### Table of density and volume per atom for crystals of space group P6_3/mmc

For 10 crystals of space group P6_3/mmc, density and volume per atom were computed using MACE-MPA-0 in MACE, and the results are collected below. Mean atomic masses come from the formulas, not from the calculations.

```
crystal   mean atomic mass (u)  density (g/cm³)  volume per atom (Å³)
SrMg2                     45.4            2.394                  31.5
TaGe                     126.8            9.652                  21.8
GaInS3                    56.1            4.334                  21.5
KNbS2                     49.0            3.998                  20.4
LiIn2Cu3                  71.2            6.308                  18.7
BaLiPdH3                  42.3            4.753                  14.8
Ir                       192.2           22.201                  14.4
InNi3                     72.7            9.259                  13.0
Co3W                      90.2           12.934                  11.6
MoB2                      39.2            7.019                   9.3
```

- In general, density and mean atomic mass go up together here, with a few departures.
- MoB2 and GaInS3 go against this: MoB2 has the higher density (7.019 g/cm³ against 4.334 g/cm³), yet its mean atomic mass is lower, 39.2 u against 56.1 u.
- More room per atom (21.5 Å³ against 9.3 Å³) makes GaInS3 less dense than MoB2, even though its atoms are heavier. That follows from density being mean atomic mass divided by volume per atom.
- At 22.201 g/cm³, the density of Ir is the highest in the set, while SrMg2 sits at the bottom with 2.394 g/cm³.